**Density of states near the Fermi level and maximum atomic spin moment of point defects in crystals that contain cobalt**

For 16 point defects in crystals that contain cobalt the density of states near the Fermi level and maximum atomic spin moment were computed with r2SCAN+rVV10, using the unnamed plane-wave code, and the results are listed below. All structures used here come from an earlier relaxation with r2SCAN.

| crystal | crystal structure | defect | DOS within 0.4 eV of the Fermi level (states/eV per atom) | max. spin moment of an atom (μB) |
|---|---|---|---|---|
| Mn2CoNi9 | P4/mmm | Fe-doped, cell of 48 atoms | 0.722 | 3.66 |
| CoCu2Ag | P3m1 | 25% Fe | 0.467 | 3.18 |
| Ga5Fe3Co8 | R-3m | Ga-on-Fe antisite (site 1 of 2), cell of 48 atoms | 0.525 | 3.00 |
| TiCoF6 | Fm-3m | F vacancy, cell of 31 atoms | 0.364 | 2.54 |
| CoPt | P4/mmm | Al-doped, cell of 32 atoms | 0.744 | 2.23 |
| Co5Ni4 | I4/mmm | close pair of Au dopants, cell of 27 atoms | 0.884 | 2.01 |
| Hf3NbCo8 | R3m | Co-on-Hf antisite (next to 12 Co, 3 Hf and 1 Nb), cell of 36 atoms | 0.945 | 1.73 |
| TaNb2Co3 | P4/mmm | W-doped, cell of 24 atoms | 0.500 | 1.73 |
| TiCo | CsCl type | middle pair of Fe dopants, cell of 32 atoms | 0.571 | 1.43 |
| Co2B | I4/mcm | 25% P | 0.756 | 1.32 |
| TaAlCo2 | Heusler | Ni-doped, cell of 32 atoms | 0.196 | 1.27 |
| VAlCo2 | Heusler | Co vacancy, cell of 31 atoms | 0.432 | 1.22 |
| Co9Ge4B2 | I-42m | H interstitial, cell of 31 atoms | 0.481 | 0.99 |
| CoSi | CsCl type | In-doped, cell of 32 atoms | 0.507 | 0.92 |
| Co3Mo | P6_3/mmc | W-doped, cell of 24 atoms | 0.689 | 0.83 |
| Al2GaCo3 | P4/mmm | Pb-doped, cell of 24 atoms | 0.426 | 0.69 |

For these crystals, knowing the density of states near the Fermi level does not help much in guessing the maximum atomic spin moment. The density of states near the Fermi level is highest for the Co-on-Hf antisite in Hf3NbCo8, with 0.945 states/eV per atom, and lowest for Ni-doped TaAlCo2, with 0.196 states/eV per atom. The mean density of states near the Fermi level is 0.351 states/eV per atom for the 3 crystals that contain aluminium and 0.627 states/eV per atom for all the others.